**Calculated values: density, volume per atom and band gap of crystals of space group C2 that contain arsenic**

Calculations with LDA, performed in VASP, provide the density, volume per atom and band gap of the 10 crystals of space group C2 that contain arsenic shown below.

```
crystal       density (g/cm³)  volume per atom (Å³)  band gap (eV)
Ta2Nb2Bi3As              12.5                 20.72           0.00
Ta2Nb2AsN3               11.3                 12.23           0.00
Ta2Nb2AsP3                9.5                 15.71           0.00
Nb4AsP3                   7.1                 15.74           0.00
In3As2P                   5.5                 26.58           0.00
Zn2Si2Sb3As               5.2                 25.04           0.44
Zn2Si2SbAs3               5.0                 22.23           0.61
ZnBeGe2As2P2              4.7                 19.25           0.68
Ga3AsP2O12                4.0                 12.54           3.83
B3AsO6                    3.3                 10.27           4.60
```

Of the crystals listed, Ta2Nb2Bi3As has the highest density, at 12.5 g/cm³, and B3AsO6 has the lowest, at 3.3 g/cm³. There is a general tendency for the band gap to be smaller when the density is higher. For the 3 crystals that contain tantalum, the mean density comes to 11.1 g/cm³, whereas the other crystals average 5.0 g/cm³.